### Maximum gap near the Fermi level and defect formation energy of point defects in crystals that contain sulfur

Each row of the table is one of 14 point defects in crystals that contain sulfur. The columns give the maximum gap near the Fermi level and defect formation energy. These are results of PBEsol calculations in VASP.

| crystal | crystal structure | defect | max. gap near the Fermi level (eV) | defect formation energy (eV) |
|---|---|---|---|---|
| ZnHgSeSO8 | Pm | H interstitial, cell of 25 atoms | 1.53 | -0.2 |
| Zn3CdSe2S2 | P3m1 | Se vacancy (next to 3 Cd and 1 Zn), cell of 31 atoms | 1.45 | 1.5 |
| AgGaS2 | I-42d | Ag vacancy, cell of 31 atoms | 1.09 | 1.1 |
| Al2H2SO3 | – | S vacancy, sheet, cell of 31 atoms | 2.99 | 0.4 |
| Ga2SeS | – | Ga-on-Se antisite, sheet, cell of 32 atoms | 0.64 | 3.2 |
| Mg2Pb2Se3S | Cm | S vacancy (next to 2 Mg and 4 Pb), cell of 31 atoms | 0.41 | 2.6 |
| Al2S3 | R-3c | Al vacancy, cell of 29 atoms | 2.11 | 3.3 |
| MgZn3Se2S2 | Amm2 | Se-on-Mg antisite, cell of 32 atoms | 0.93 | 4.2 |
| W2SnSe2S4 | – | Sn-on-Se antisite (8-fold site), sheet, cell of 27 atoms | 0.22 | 1.9 |
| Cd4Se3S | Cm | Se-on-S antisite, cell of 32 atoms | 0.62 | 0.1 |
| MgS | rock salt | S vacancy, cell of 31 atoms | 1.29 | 1.3 |
| PtS2 | – | S-on-Pt antisite, sheet, cell of 36 atoms | 0.79 | 1.4 |
| Al4TeSeS2 | – | Se vacancy, sheet, cell of 31 atoms | 1.17 | 3.3 |
| AlGaS3 | C2/m | Al-on-S antisite (next to 1 Al and 3 Ga), cell of 30 atoms | 0.54 | 2.7 |

No crystal in the table has a maximum gap near the Fermi level above that of the S vacancy in Al2H2SO3, which is 2.99 eV. No crystal has one below that of the Sn-on-Se antisite in W2SnSe2S4, which is 0.22 eV. The defect formation energy does not tell us much about the maximum gap near the Fermi level here. The mean maximum gap near the Fermi level is 1.70 eV for the 4 crystals that contain aluminium. It is 0.90 eV for the others. The defect energies assume neutral defects. They also assume that atoms go to or come from the pure elements.